# Sommerfeld coefficient and maximum instantaneous d-shell moment of crystals that contain vanadium

Here we look at 9 crystals that contain vanadium. Their Sommerfeld coefficient and maximum instantaneous d-shell moment were calculated with PBEsol+DMFT, using w2dynamics, and are given in the table. Before these calculations, the crystal structures had been relaxed with r2SCAN. The DMFT results are for the paramagnetic state at 600 K.

```
crystal  structure  Sommerfeld coefficient γ (mJ/(K²·mol of atoms))  max. instantaneous moment of a d shell (μB)
TaV2N3         R32                                             0.19                                        1.667
V2W3C5       P-6m2                                             1.41                                        1.749
TiVB2         Amm2                                             1.38                                        1.798
VMoN          Imma                                             1.47                                        1.798
VW           Fd-3m                                             2.84                                        1.851
TiVN        P4/nmm                                             1.54                                        1.853
Ta2V2CN       P3m1                                             1.35                                        1.854
TaVNi4        Pmmn                                             1.92                                        1.898
V2Zn5Fe      P-4m2                                             3.78                                        2.367
```

The Sommerfeld coefficient ranges from 0.19 mJ/(K²·mol of atoms) for TaV2N3 up to 3.78 mJ/(K²·mol of atoms) for V2Zn5Fe. When we compare the Sommerfeld coefficient with the maximum instantaneous d-shell moment, we see that a larger Sommerfeld coefficient usually comes with a larger maximum instantaneous d-shell moment.

VMoN and Ta2V2CN depart from this pattern. The Sommerfeld coefficient is larger for VMoN (1.47 mJ/(K²·mol of atoms)) than for Ta2V2CN (1.35 mJ/(K²·mol of atoms)), yet the maximum instantaneous d-shell moment of VMoN, at 1.798 μB, is smaller than the 1.854 μB found for Ta2V2CN. We split the table into the 4 crystals that contain nitrogen and the others. The mean Sommerfeld coefficient is 1.14 mJ/(K²·mol of atoms) for the first group and 2.27 mJ/(K²·mol of atoms) for the second.